Listed here are 10 crystals with the hcp structure with their lattice parameter c, density and volume per atom, as calculated with revTPSS in VASP.

| crystal | c (Å) | density (g/cm³) | volume per atom (Å³) |
|---|---|---|---|
| Ta | 5.0703 | 16.511 | 18.20 |
| Zr | 5.1355 | 6.625 | 22.86 |
| Al | 4.6976 | 2.769 | 16.18 |
| Re | 4.4415 | 21.293 | 14.52 |
| Tc | 4.3701 | 11.527 | 14.10 |
| Mg | 5.1114 | 1.784 | 22.63 |
| Hf | 5.0002 | 13.676 | 21.67 |
| Ti | 4.6019 | 4.742 | 16.76 |
| Ru | 4.2763 | 12.447 | 13.48 |
| V | 4.6256 | 6.292 | 13.44 |

A larger volume per atom mostly goes with a larger lattice parameter c in this table. The tendency does not hold for Re and V: with 14.52 Å³ the volume per atom of Re is larger than the 13.44 Å³ of V, while the lattice parameter c of Re, 4.4415 Å, is smaller than that of V, 4.6256 Å. The volume per atom ranges from 13.44 Å³ for V to 22.86 Å³ for Zr.